Band gaps across crystals that contain magnesium

Below are calculated values of the band gaps for 13 crystals that contain magnesium. The method throughout was PBE0@PBE, run in GPAW. Before these calculations, all structures were relaxed with PBE. The mean atomic mass given in the table is simply taken from the formula of each crystal.

```
crystal               mean atomic mass (u)  band gap (eV)
Mg3SnPb2Se3S3 (Cm)                      78           1.76
Mg2ZnCd4HgTe8 (Imm2)                   112           2.01
MgCd5Te5Se (Cm)                        109           2.21
Mg5HgO6 (C2/m)                          35           3.29
SrMg2N2 (P-3m1)                         33           3.42
CaMgPt3O8 (R3m)                         60           3.88
MgAlInO4 (R3m)                          33           4.76
MgGa2O4 (spinel)                        33           5.45
MgGeO3 (C2/c)                           29           5.45
MgCdW2O8 (P2)                           53           5.53
Mg3ZnO4 (C2/m)                          25           5.59
Mg2WMoH4O10 (P1)                        27           6.73
CaMg3F8 (Pm-3m)                         22           9.05
```

By and large, the band gap falls as the mean atomic mass rises. Crystals whose mean atomic mass is higher tend to have a band gap that is smaller. MgCdW2O8 goes against this: its mean atomic mass is higher than that of SrMg2N2 (53 u against 33 u), yet its band gap is larger (5.53 eV against 3.42 eV). The band gap is largest for CaMg3F8 (9.05 eV) and smallest for Mg3SnPb2Se3S3 (1.76 eV).